The calculated formation energy, density and volume per atom of a set of crystals that contain iridium

The table below lists the formation energy, density and volume per atom of 8 crystals that contain iridium, all calculated with PET-MAD-S 1.6 in UPET.

\begin{tabular}{lrrrr}
\hline
crystal & structure & formation energy (eV/atom) & density (g/cm³) & volume per atom (Å³) \\
\hline
IrSi & Pnma & -0.743 & 12.7 & 14.40 \\
Ti2Al2RhIrRu2 & I4mm & -0.978 & 9.6 & 14.05 \\
AlIr2W & P4/mmm & -0.635 & 17.3 & 14.24 \\
LaIr3Pb2 & P6/mmm & -0.060 & 14.8 & 21.11 \\
NbIr & P4/mmm & -0.582 & 14.8 & 15.98 \\
IrSe2 & C2/m & -0.387 & 9.9 & 19.62 \\
LaIr3Ge2 & P6/mmm & -0.724 & 13.4 & 17.80 \\
ZrTiIr4 & F-43m & -0.616 & 15.4 & 16.34 \\
\hline
\end{tabular}

Where the volume per atom is larger, the formation energy is usually higher as well. One pair that breaks the pattern is LaIr3Ge2 and NbIr. Although LaIr3Ge2 has a larger volume per atom (17.80 Å³, compared with 15.98 Å³ for NbIr), its formation energy is lower (-0.724 eV/atom, compared with -0.582 eV/atom).